# Crystals of space group P3m1 that contain nitrogen, with calculated lattice parameter a, density and formation energy

The lattice parameter a, density and formation energy listed here for 10 crystals of space group P3m1 that contain nitrogen are calculated values. We obtained them with r2SCAN+D3(BJ) in VASP. Keep in mind that the mean atomic mass is fixed by the formula alone and is not a calculated result.

```
crystal     a (Å)  density (g/cm³)  formation energy (eV/atom)  mean atomic mass (u)
Al2In2SbN3  3.211             5.68                       -0.64                 55.92
In2As3P4N3  3.111             3.07                        0.45                 51.69
AlGa2AsN2   3.386             5.27                       -0.56                 44.89
MgSnN2      3.411             5.12                       -0.49                 42.76
Al2AsN      3.364             4.13                       -0.48                 35.72
AlIn2B3N6   2.708             4.77                       -0.06                 31.09
InB5P3N3    2.815             4.17                       -0.29                 25.32
Sc2AlB3N6   2.700             3.05                       -0.64                 19.45
AlB5P3N3    2.785             3.13                       -0.34                 18.00
AlB2PN2     2.583             3.28                       -0.71                 17.93
```

The lattice parameter a ranges from 2.583 Å for AlB2PN2 to 3.411 Å for MgSnN2. Across the table, a larger lattice parameter a tends to go with a higher mean atomic mass.

Compare MgSnN2 with Al2In2SbN3. Although MgSnN2 has the larger lattice parameter a (3.411 Å, against 3.211 Å), its mean atomic mass of 42.76 u is lower than the 55.92 u of Al2In2SbN3. The 5 crystals that contain boron have a mean lattice parameter a of 2.718 Å. The others have a mean of 3.297 Å.